The numbers below are calculated, not measured: band gaps for 13 crystals that contain oxygen, obtained with PBEsol in Quantum ESPRESSO. The mean atomic mass isn't a calculated result. It follows directly from the chemical formula.

| crystal | structure | band gap (eV) | mean atomic mass (u) |
|---|---|---|---|
| SrCa2Ti3O9 | Amm2 | 2.11 | 30 |
| Li2GaRhO4 | P-3m1 | 0.55 | 31 |
| TiZnO3 | R3c | 2.89 | 32 |
| ScIn3Si4O14 | C2 | 3.20 | 33 |
| LiNbAlSbO6 | Pm | 2.79 | 34 |
| SrVO3 | cubic perovskite | 0.00 | 37 |
| Mg2CdGe3O6 | Cm | 1.38 | 40 |
| VInO3 | R-3 | 2.20 | 43 |
| SrNiO2 | Pnma | 0.00 | 45 |
| ZrHf2NbO8 | R3m | 0.00 | 56 |
| AlHgW2O8 | C2/c | 0.00 | 60 |
| BaHf2O5 | C2/m | 3.57 | 72 |
| Hf2Pb3O7 | I4/mmm | 2.03 | 91 |

If you compare the mean atomic mass column with the band gap column, there is no clear pattern between them in this set.